# Calculated Poisson's ratio and volume per atom of crystals of the Cu3Au type

The table lists the Poisson's ratio and volume per atom of 9 crystals of the Cu3Au type, calculated with LDA in GPAW.

| crystal | Poisson's ratio | volume per atom (Å³) |
|---|---|---|
| InPt3 | 0.3571 | 15.522 |
| LaPd3 | 0.3301 | 17.457 |
| AgMo3 | 0.3219 | 15.014 |
| YPd3 | 0.3210 | 16.180 |
| ScPd3 | 0.3188 | 14.852 |
| LuPd3 | 0.3186 | 15.743 |
| FeNi3 | 0.2981 | 10.256 |
| TiRh3 | 0.2694 | 13.457 |
| VRh3 | 0.2485 | 13.006 |

Crystals with a higher Poisson's ratio tend to have a larger volume per atom as well, though not without exception. The trend does not hold for InPt3 and YPd3. Although InPt3 has the higher Poisson's ratio, 0.3571 compared with 0.3210, its volume per atom of 15.522 Å³ is smaller than that of YPd3, 16.180 Å³. The Poisson's ratio grows steadily down the group, as the series ScPd3 0.3188, YPd3 0.3210, LaPd3 0.3301 shows. No crystal in the table has a Poisson's ratio above that of InPt3, which is 0.3571, and none has one below that of VRh3, which is 0.2485.